Films with (110) faces that contain germanium: density of states near the Fermi level and work function

The table holds calculated density of states near the Fermi level and work function for 6 films with (110) faces that contain germanium. The method was PW91, and the program was VASP. The structures used here come from an earlier relaxation with PBEsol.

```
crystal            crystal structure                     film  DOS within 0.2 eV of the Fermi level (states/eV per atom)  work function (eV)
WSiGe(110)                      I4mm                    6.9 Å                                                        0.6                 4.3
TiNbGe4(110)                    F222                    8.6 Å                                                        0.7                 4.1
Al6Rh5Ru5Ge4(110)                  –  10 Å, Ge at the surface                                                        0.5                 4.8
TiSiGe(110)                     F222                    8.4 Å                                                        0.6                 4.0
Ni2SiGe(110)                    Pmm2                    9.0 Å                                                        0.3                 4.7
BaGe2(110)                  I4_1/amd                   10.0 Å                                                        0.4                 3.2
```

Of all the crystals, Al6Rh5Ru5Ge4(110) has the largest work function. It is 4.8 eV. At the other end stands BaGe2(110), with 3.2 eV. Is the work function related to the density of states near the Fermi level here? The table shows no clear link.